The table lists 11 films with (10-10) faces. For each, it gives the minimum direct gap and electron affinity. The values were calculated with r2SCAN in VASP 6.6.1. A prior relaxation with PBE supplied the crystal structures.

```
crystal             crystal structure                     film  minimum direct gap (eV)  electron affinity (eV)
YAl2N3(10-10)                   P-3m1                   13.4 Å                      0.6                     1.7
Na3Sb(10-10)                 P6_3/mmc                    4.6 Å                      0.6                     2.2
AlGa2In3N6(10-10)                P31m                    5.1 Å                      0.9                     4.5
BP(10-10)                    wurtzite                   16.6 Å                      1.6                     4.4
Al2GaB3P3N3(10-10)               P31m                   14.3 Å                      1.6                     3.4
SiGe3(10-10)                   P6_3mc          3.5 Å, H-capped                      1.9                     3.2
ZnSe(10-10)                         –  10 Å, Se at the surface                      2.1                     3.8
C(10-10)                     P6_3/mmc         17.4 Å, H-capped                      2.3                     0.5
MgTe(10-10)                    P6_3mc                   12.0 Å                      2.4                     3.4
K2PtF6(10-10)                   P-3m1                    5.1 Å                      2.9                     3.2
K2Si2Pb2O7(10-10)                 P-3                   14.9 Å                      3.5                     1.4
```

Knowing the minimum direct gap did not help to predict the electron affinity here. The two were not clearly related.